### Distance to the site's neighbours and change in volume per atom across a set of silicon-doped crystals

In the following table, 6 silicon-doped crystals are compared by their distance to the site's neighbours and change in volume per atom. These values come from calculations with SevenNet-0 in SevenNet 0.13.0.

```
crystal  crystal structure                      defect  mean distance to neighbours (Å)  change in volume (%)
BP             zinc blende  Si-doped, cell of 54 atoms                           2.0168                   0.2
GaAlN2                P3m1  Si-doped, cell of 48 atoms                           1.8154                  -0.1
GaAs                  Pa-3  Si-doped, cell of 64 atoms                           2.4503                  -0.2
Nb3Ga                Pm-3n  Si-doped, cell of 32 atoms                           2.8608                  -0.3
NiAsSe               P2_13  Si-doped, cell of 24 atoms                           2.3850                  -0.8
Al4C3                 R-3m  Si-doped, cell of 28 atoms                           1.9231                  -1.2
```

The distance to the site's neighbours ranges from 1.8154 Å for Si-doped GaAlN2 up to 2.8608 Å for Si-doped Nb3Ga. The change in volume per atom and the distance to the site's neighbours do not seem to be related in any clear way for these crystals.